# Calculated formation energy, volume per atom and density for crystals of space group Pmm2 that contain platinum

We look at 9 crystals of space group Pmm2 that contain platinum. Their formation energy, volume per atom and density were calculated with r2SCAN. The code was VASP. Note on the mass column: it is taken from the formula, not from the calculations.

| crystal | mean atomic mass (u) | formation energy (eV/atom) | volume per atom (Å³) | density (g/cm³) |
|---|---|---|---|---|
| CrFeNiPt | 90 | −0.17 | 12.88 | 11.7 |
| PtRu3 | 125 | 0.05 | 13.94 | 14.8 |
| CoPtW2 | 155 | 0.02 | 14.21 | 18.2 |
| AlPt2Mo | 128 | −0.54 | 14.97 | 14.2 |
| AgPt2IrMo4 | 134 | −0.10 | 15.27 | 14.6 |
| Nb2NiPt | 110 | −0.38 | 15.29 | 11.9 |
| TaPtIrW | 188 | −0.43 | 15.57 | 20.1 |
| Pt8SiGe3 | 151 | −0.27 | 15.61 | 16.0 |
| AgPtW2 | 168 | 0.27 | 15.72 | 17.7 |

The volume per atom ranges from 12.88 Å³ for CrFeNiPt to 15.72 Å³ for AgPtW2. Crystals with a larger volume per atom mostly have a higher mean atomic mass as well. Compare Nb2NiPt with CoPtW2. Nb2NiPt has the larger volume per atom: 15.29 Å³ against 14.21 Å³. Its mean atomic mass is lower, though: 110 u against 155 u.